# Fermi velocity and volume per atom of crystals of the CsCl type

The following table holds calculated Fermi velocity and volume per atom for 14 crystals of the CsCl type. We run all calculations with LDA in CP2K.

| crystal | mean Fermi velocity (×10⁵ m/s) | volume per atom (Å³) |
|---|---|---|
| NiSi | 7.1 | 10.70 |
| NiSn | 6.1 | 15.22 |
| YCu | 5.9 | 19.30 |
| NiHg | 5.7 | 14.38 |
| ScAg | 4.4 | 18.68 |
| MgNi | 4.3 | 13.22 |
| YIn | 4.1 | 24.47 |
| LaMg | 3.8 | 29.85 |
| LaCd | 3.6 | 28.28 |
| YTl | 3.5 | 25.17 |
| ScCd | 3.2 | 20.42 |
| YCd | 2.9 | 24.18 |
| MnAl | 2.7 | 11.85 |
| NiCu | 2.0 | 10.54 |

The volume per atom ranges from 10.54 Å³ for NiCu to 29.85 Å³ for LaMg. Across the table, volume per atom and Fermi velocity vary without a clear pattern between them. With 10.70 Å³ and 10.54 Å³, NiSi and NiCu hardly differ in volume per atom. Their Fermi velocities, 7.1 ×10⁵ m/s and 2.0 ×10⁵ m/s, differ clearly.